Films that contain selenium: computed minimum direct gap and mean nearest-neighbour distance

We calculated the minimum direct gap and mean nearest-neighbour distance of 12 films that contain selenium. The method was PBEsol, and the program was Quantum ESPRESSO 7.5. The results are in the table.

```
crystal           crystal structure                     film  minimum direct gap (eV)  mean nearest-neighbour distance (Å)
V2SeO4(010)                       –  12 Å, Se at the surface                     1.10                                 1.76
Sc2SeSO(11-20)               P6_3mc                    5.3 Å                     1.52                                 2.24
ZnCd2SeS2(100)                I-4m2                    4.1 Å                     1.93                                 2.37
Zn5TeSe3S(010)                 Imm2                    8.0 Å                     1.52                                 2.39
ZnSe(110)               zinc blende                    8.0 Å                     1.90                                 2.39
PtTeSe(11-20)                  P3m1                    3.9 Å                     0.83                                 2.42
ZnCd3Se4(010)                    Cm                    6.3 Å                     1.82                                 2.50
NaCuSe(100)                  P4/nmm                    8.1 Å                     0.23                                 2.53
Cd3Hg2Se5(100)                I-4m2                    8.7 Å                     0.92                                 2.59
ZnTl2GeSe4(100)               I-42m                   11.9 Å                     0.59                                 2.60
HgSe(110)               zinc blende                    6.6 Å                     0.63                                 2.61
Sc2GeTe2Se2(100)               Imm2                   14.0 Å                     0.57                                 2.66
```

A larger minimum direct gap generally went with a smaller mean nearest-neighbour distance. This was a tendency, not a strict rule. ZnSe(110) went against this. Its minimum direct gap was larger than that of V2SeO4(010) (1.90 eV against 1.10 eV). Yet its mean nearest-neighbour distance was larger: 2.39 Å against 1.76 Å. The same happened with HgSe(110) and NaCuSe(100). HgSe(110) had a larger minimum direct gap (0.63 eV for HgSe(110), 0.23 eV for NaCuSe(100)). But its mean nearest-neighbour distance was larger, at 2.61 Å compared with 2.53 Å. Of all the crystals, Sc2GeTe2Se2(100) reached the largest mean nearest-neighbour distance: 2.66 Å. V2SeO4(010) had the smallest mean nearest-neighbour distance: 1.76 Å.